Crystals of space group P3m1 that contain antimony: elastic constant C33, Young's modulus and formation energy

For 7 crystals of space group P3m1 that contain antimony the table gives elastic constant C33, Young's modulus and formation energy, each value calculated at the PBE+D3(BJ) level with CP2K 2026.2.

```
crystal     C33 (GPa)  Young's modulus (GPa)  formation energy (eV/atom)
GaIn2Sb3           86                  56.67                     −0.0686
InAlSb2            98                  61.05                     −0.0532
AlInSbAs          112                  68.42                     −0.1578
Al2GaSb2As        117                  76.65                     −0.1525
AlInSbP           123                  74.79                     −0.1908
Al2SbAs           130                  85.19                     −0.2192
InBSbN            224                 116.57                      0.1442
```

Looking across the table, a higher elastic constant C33 tends to come with a higher Young's modulus. The tendency does not hold for every pair. AlInSbP has the higher elastic constant C33 (123 GPa against 117 GPa for Al2GaSb2As), yet its Young's modulus of 74.79 GPa is lower than that of Al2GaSb2As, at 76.65 GPa. If you run down the column, InBSbN has the highest elastic constant C33 at 224 GPa, and GaIn2Sb3 has the lowest at 86 GPa.